## Computed maximum zone-centre phonon frequency without LO shift, band gap and volume per atom for crystals of space group Amm2

Below are LDA values of maximum zone-centre phonon frequency without LO shift, band gap and volume per atom for 8 crystals of space group Amm2, all calculated with VASP 6.6.1.

```
crystal	max. phonon at Γ, no LO shift (cm⁻¹)	band gap (eV)	volume per atom (Å³)
Ga4AsP3	363.3	1.195	20.228
Ga4P3N	505.8	0.000	17.317
Hg4TeSe2S	244.8	0.000	28.636
Mg2HfPbO6	884.2	0.953	14.165
Ba2TiSnO6	698.9	2.338	13.183
Cs2Nb2I3Br3	293.6	0.653	32.399
SrHf2SnO6	801.4	3.362	13.580
BaTiO3	511.2	1.936	12.440
```

Values of maximum zone-centre phonon frequency without LO shift range from 244.8 cm⁻¹ for Hg4TeSe2S to 884.2 cm⁻¹ for Mg2HfPbO6. Crystals with a larger volume per atom tend to have a lower maximum zone-centre phonon frequency without LO shift. Mg2HfPbO6 runs against this trend: its volume per atom is larger than that of BaTiO3 (14.165 Å³ against 12.440 Å³), yet its maximum zone-centre phonon frequency without LO shift is higher (884.2 cm⁻¹ against 511.2 cm⁻¹). The mean maximum zone-centre phonon frequency without LO shift is 723.9 cm⁻¹ among the 4 crystals that contain oxygen and 351.9 cm⁻¹ among the rest. LDA tends to give band gaps below the measured values. As LDA usually gives slightly smaller volumes than measured, the densities here are likely slightly too high. The calculations say nothing about whether every one of these crystals can be made. Some are purely hypothetical.